Crystals that contain nickel, with computed formation energy, mean nearest-neighbour distance, net spin moment per atom and density

The table below lists the formation energy, mean nearest-neighbour distance, net spin moment per atom and density of 13 crystals that contain nickel, as calculated with r2SCAN in the unnamed plane-wave code.

```
crystal                 formation energy (eV/atom)  mean nearest-neighbour distance (Å)  net moment per atom (μB)  density (g/cm³)
FeCo3Ni3 (R3m)                              0.0052                               2.4642                      1.47              9.0
MnGaNiRh (Pmmm)                            -0.5079                               2.5570                      1.19              9.1
MnFe2Ni12Pt (R-3m)                         -0.1252                               2.4959                      1.18              9.9
Mn2CoNi12Pt (I4/mmm)                       -0.1141                               2.4882                      1.17              9.8
Mn2Ni3Ir3 (P4mm)                           -0.1947                               2.5511                      0.96             14.2
TiNi4SnO8 (F-43m)                          -1.7486                               1.9436                      0.57              5.9
Ti2CoNiO6 (R3)                             -2.4740                               1.9029                      0.50              5.1
Sr3NiO4 (Pm-3m)                            -2.2584                               2.4901                      0.25              5.2
HfCoNiSi2 (I-4m2)                          -0.7343                               2.3663                      0.24              8.8
CoNiS2 (R-3m)                              -0.2915                               2.1501                      0.20              4.9
Ga2CoNi (P4/mmm)                           -0.2742                               2.4784                      0.15              9.1
BaNi4O8 (R-3m)                             -1.3742                               1.9455                      0.15              4.7
MnCoNi4Pt2Mo8 (I4/mmm)                     -0.0341                               2.6149                      0.11             11.6
```

A tendency can be seen in the table: where the density is higher, the formation energy is usually higher too. An exception to this is found in Mn2Ni3Ir3 and FeCo3Ni3. The density of Mn2Ni3Ir3 is higher (14.2 g/cm³ against 9.0 g/cm³), yet its formation energy is lower, at -0.1947 eV/atom compared with 0.0052 eV/atom.